## Volume per atom and longitudinal speed of sound for a set of crystals that contain phosphorus

Calculations with PET-MAD-S 1.6+D3(BJ) in UPET 0.3.1 supply the volume per atom and longitudinal speed of sound of 17 crystals that contain phosphorus, and these values make up the table below.

```
crystal               volume per atom (Å³)  longitudinal speed of sound (km/s)
Al3GaP2N2 (Cmc2_1)                    14.8                               8.234
Al2B3As3P2 (Cm)                       15.8                               7.227
Al10SbAsP8 (Pm)                       21.2                               6.943
RuAsP (Pmn2_1)                        15.5                               6.545
Al5InAs2P4 (Cm)                       21.8                               6.296
Al4As3P (P-43m)                       22.0                               6.124
Al4SbAsP2 (Pmm2)                      22.8                               6.030
Al3InSbAsP2 (Pmm2)                    24.1                               5.363
AlInAsP (Pmm2)                        23.9                               5.157
AlGa3In2As3P3 (P1)                    22.9                               5.054
Al3Ga3Sb3AsP2 (P31m)                  24.6                               5.019
Ga5Sb2P3 (R3m)                        23.1                               4.930
Ga3SbAsP (Imm2)                       23.4                               4.787
AlIn3SbAsP2 (Pmm2)                    26.5                               4.519
In6SbAsP4 (Cm)                        27.1                               4.334
AlIn3Sb2P2 (C2)                       28.2                               4.275
CsK2P (Heusler)                       32.4                               3.203
```

The longitudinal speed of sound is highest for Al3GaP2N2, which reaches 8.234 km/s, and lowest for CsK2P, which has 3.203 km/s. A larger volume per atom is generally accompanied by a lower longitudinal speed of sound in this table. The tendency does not hold in every case. Compare Al3InSbAsP2 and Ga5Sb2P3: the former has the larger volume per atom (24.1 Å³ against 23.1 Å³), but its longitudinal speed of sound is higher (5.363 km/s against 4.930 km/s). Calculations such as these cannot tell us whether every crystal listed can actually be made, and some are known only on paper.